## Calculated mean nearest-neighbour distance, Fermi velocity and density of states near the Fermi level for crystals of space group P4/mmm

Listed here are 14 crystals of space group P4/mmm together with their mean nearest-neighbour distance, Fermi velocity and density of states near the Fermi level, which were obtained from TPSS calculations in VASP 6.6.1.

```
crystal  mean nearest-neighbour distance (Å)  mean Fermi velocity (×10⁵ m/s)  DOS within 0.2 eV of the Fermi level (states/eV per atom)
CoIrSi2                                2.442                            3.26                                                        0.7
PdPt                                   2.772                            3.26                                                        1.9
TiTa                                   2.778                            3.54                                                        1.5
CoRuSi2                                2.438                            3.97                                                        0.4
HfTa                                   2.921                            4.43                                                        1.3
FeNi                                   2.488                            4.75                                                        0.6
NbAlC2                                 2.192                            4.82                                                        0.2
TaRh2Ir                                2.740                            5.67                                                        0.4
CaPbBi2                                3.465                            6.90                                                        0.6
TiTaC2                                 2.201                            6.94                                                        0.3
ZrTaC2                                 2.285                            7.57                                                        0.3
HfTaC2                                 2.270                            8.07                                                        0.3
InBi                                   3.424                            9.69                                                        0.5
CdPt                                   2.857                           10.03                                                        0.3
```

Of all entries, NbAlC2 has the lowest density of states near the Fermi level at 0.2 states/eV per atom, whereas PdPt reaches 1.9 states/eV per atom, the highest density of states near the Fermi level listed. There is a general tendency for the Fermi velocity to be lower where the density of states near the Fermi level is higher. An exception is InBi: its density of states near the Fermi level (0.5 states/eV per atom) is higher than that of NbAlC2 (0.2 states/eV per atom), yet its Fermi velocity, 9.69 ×10⁵ m/s, is higher than that of NbAlC2 (4.82 ×10⁵ m/s). Another exception concerns CaPbBi2 and CoRuSi2: CaPbBi2 has the higher density of states near the Fermi level of the two (0.6 states/eV per atom versus 0.4 states/eV per atom), yet its Fermi velocity (6.90 ×10⁵ m/s) is higher than that of CoRuSi2 (3.97 ×10⁵ m/s). The 4 crystals that contain carbon have a mean density of states near the Fermi level of 0.3 states/eV per atom, compared with 0.8 states/eV per atom for the rest.